Below are calculated values of the c-axis Drude plasma energy and bulk modulus for 12 crystals of space group I4/mmm. The method is PBEsol, and the program is VASP.

```
crystal   c-axis Drude plasma energy (eV)  bulk modulus (GPa)
CoNiPt2                             5.637              253.45
Zr2VN3                              3.303              248.64
ZrTi2C3                             2.949              247.02
Nb2Ru                               5.298              233.35
ZrNi2Si2                            6.351              184.92
InPd3                               6.292              173.11
ZrAu2                               2.068              167.79
LaIr2Si2                            5.129              165.71
HfH2                                4.131              157.62
LaNi2Si2                            5.311              132.17
SrCu2Ge2                            6.789               82.00
BaAl4                               2.476               55.70
```

The data give no clear trend between the c-axis Drude plasma energy and the bulk modulus. For Nb2Ru and LaNi2Si2, the c-axis Drude plasma energy is nearly the same, 5.298 eV against 5.311 eV. The bulk modulus differs clearly, 233.35 GPa against 132.17 GPa.